The outward shift of the neighbours and maximum shift of a host atom of scandium vacancies

Each of the 7 scandium vacancies below appears with its outward shift of the neighbours and maximum shift of a host atom. The values come from calculations with PET-OMat-S in UPET.

| crystal | crystal structure | defect | mean outward shift of neighbours (Å) | max. shift of a host atom (Å) |
|---|---|---|---|---|
| Sc4InN5 | C2/m | Sc vacancy (site 2 of 2), cell of 29 atoms | 0.15 | 0.164 |
| Sc3AlN4 | R-3m | Sc vacancy (site 1 of 2), cell of 31 atoms | 0.10 | 0.108 |
| MgSc2S4 | spinel | Sc vacancy, cell of 27 atoms | 0.25 | 0.885 |
| ScPd3 | Cu3Au type | Sc vacancy, cell of 31 atoms | −0.03 | 0.030 |
| Y2ScInN4 | R-3m | Sc vacancy, cell of 31 atoms | 0.16 | 0.163 |
| Sc6InN7 | R-3m | Sc vacancy (site 1 of 3), cell of 41 atoms | 0.16 | 0.170 |
| ScGaInAs3 | P3m1 | Sc vacancy, cell of 23 atoms | 0.19 | 1.307 |

The outward shift of the neighbours and the maximum shift of a host atom mostly rise together in this table. The Sc vacancy in MgSc2S4 and the Sc vacancy in ScGaInAs3 run against this trend: the Sc vacancy in MgSc2S4 has the larger outward shift of the neighbours (0.25 Å against 0.19 Å), yet its maximum shift of a host atom is smaller, 0.885 Å against 1.307 Å. At the top of the range in maximum shift of a host atom stands the Sc vacancy in ScGaInAs3 with 1.307 Å. At the bottom stands the Sc vacancy in ScPd3 with 0.030 Å. Of the crystals in the table, 4 contain nitrogen. Their mean maximum shift of a host atom is 0.151 Å, against 0.741 Å for the remainder.